The density, elastic constant C44 and elastic constant C12 of crystals of space group F-43m

This table gathers the density, elastic constant C44 and elastic constant C12 of 8 crystals of space group F-43m, all computed at the r2SCAN level with the unnamed plane-wave code.

```
crystal	density (g/cm³)	C44 (GPa)	C12 (GPa)
Mg4TiSiO8	3.59	110	117.49
NiCuAgSn	9.72	67	126.20
TiAlCuW	9.13	71	140.61
TiNbAlMo	6.70	76	149.10
GaAgPtRu	13.20	69	180.36
MnCoIrGe	12.10	112	183.56
AlCuWMo	10.53	107	194.62
TaAlWMo	12.64	111	220.30
```

As a rule, though not without exceptions, the elastic constant C12 rises with the density. One departure from the rule concerns NiCuAgSn and TiNbAlMo. Although NiCuAgSn has the higher density (9.72 g/cm³, compared with 6.70 g/cm³), its elastic constant C12 of 126.20 GPa is lower than the 149.10 GPa of TiNbAlMo. Also at odds with the trend are GaAgPtRu and AlCuWMo. The density of GaAgPtRu, 13.20 g/cm³, is higher than that of AlCuWMo, 10.53 g/cm³, whereas the elastic constant C12 of GaAgPtRu, 180.36 GPa, is lower than the 194.62 GPa found for AlCuWMo. Among these crystals, GaAgPtRu has the highest density, at 13.20 g/cm³, and Mg4TiSiO8 the lowest, at 3.59 g/cm³.

Calculations of this kind cannot show whether all of these crystals can actually be made, and some of them exist only on paper.